This data set lists the formation energy and band gap of 11 crystals that contain oxygen, all calculated with HSE06 in the unnamed code.

<table>
<tr><th>crystal</th><th>structure</th><th>formation energy (eV/atom)</th><th>band gap (eV)</th></tr>
<tr><td>Ba3Ti2TaO9</td><td>P-3m1</td><td>−3.17</td><td>0.00</td></tr>
<tr><td>ZnCd5O6</td><td>P31m</td><td>−1.11</td><td>1.24</td></tr>
<tr><td>CeSnO4</td><td>P4/mmm</td><td>−2.41</td><td>2.07</td></tr>
<tr><td>Mg2ZnCdO4</td><td>P3m1</td><td>−1.96</td><td>2.28</td></tr>
<tr><td>Ta2O5</td><td>Cmmm</td><td>−2.94</td><td>3.68</td></tr>
<tr><td>Ta2O5</td><td>Pbam</td><td>−2.86</td><td>4.56</td></tr>
<tr><td>Sr2TiSnO6</td><td>I4/m</td><td>−2.77</td><td>4.79</td></tr>
<tr><td>NaLi3C2O6</td><td>P-3m1</td><td>−1.77</td><td>5.09</td></tr>
<tr><td>TiSiO4</td><td>F-43m</td><td>−3.04</td><td>5.95</td></tr>
<tr><td>RbReO4</td><td>I4_1/a</td><td>−1.87</td><td>6.00</td></tr>
<tr><td>HfSiO4</td><td>F-43m</td><td>−3.16</td><td>6.30</td></tr>
</table>

Among the crystals listed, the highest formation energy belongs to ZnCd5O6 (−1.11 eV/atom) and the lowest formation energy to Ba3Ti2TaO9 (−3.17 eV/atom). No clear trend connects the band gap with the formation energy here. The band gap hardly separates TiSiO4 (5.95 eV) from RbReO4 (6.00 eV), while the formation energy does: −3.04 eV/atom against −1.87 eV/atom. The mean formation energy is −2.99 eV/atom among the 3 crystals that contain titanium and −2.26 eV/atom among the rest.